The table lists the band gap and lattice parameter a of 15 crystals with the spinel structure, calculated with PBEsol in GPAW 26.7.0.

```
crystal   band gap (eV)  a (Å)
V2HgS4              0.0  10.24
MnAl2O4             1.5   8.23
FeRh2O4             0.0   8.51
Na2MoO4             4.5   9.08
ZnIn2Se4            0.2  11.10
ZnAl2S4             2.4   9.98
In2CdS4             1.2  10.83
CuRh2O4             0.0   8.51
Lu2MgS4             1.7  10.87
ZnIn2Te4            0.0  11.96
FeCo2O4             0.0   8.06
ZnIn2S4             1.3  10.58
Al2CoO4             0.8   8.11
MnCr2O4             0.4   8.42
MgAl2Se4            1.7  10.74
```

For ZnIn2S4 1.3 eV, ZnIn2Se4 0.2 eV, ZnIn2Te4 0.0 eV, where only one element changes down its group, the band gap declines at each step. In this table, lattice parameter a and band gap show no clear relation.

PBEsol usually gives band gaps smaller than those measured.